Computed effective electron mass and band gap for a set of crystals of space group P4/mmm that contain oxygen

This table collects the effective electron mass and band gap of 10 crystals of space group P4/mmm that contain oxygen. The values come from r2SCAN calculations carried out in VASP. All structures had been relaxed with LDA before these calculations. The mean atomic mass follows directly from each formula and is not a calculated quantity.

```
crystal    electron mass (mₑ)  mean atomic mass (u)  band gap (eV)
BaCaSn2O6               0.245                    51           2.51
ZrGe2SnO6               0.307                    45           1.96
Mg2ZrSnO6               0.308                    35           1.68
Ca2ZrSnO6               0.379                    39           4.55
Ba2ZrSnO6               0.397                    58           4.19
BaSrHf2O6               0.473                    68           4.32
BaCaHf2O6               0.479                    63           4.25
BaSrZr2O6               0.494                    50           3.90
BaSrTi2O6               0.585                    42           2.24
KLaTi2O6                0.640                    37           2.36
```

KLaTi2O6 shows the largest effective electron mass of the set, 0.640 mₑ, and BaCaSn2O6 the smallest, 0.245 mₑ. Knowing the effective electron mass of a crystal in this table says little about its band gap.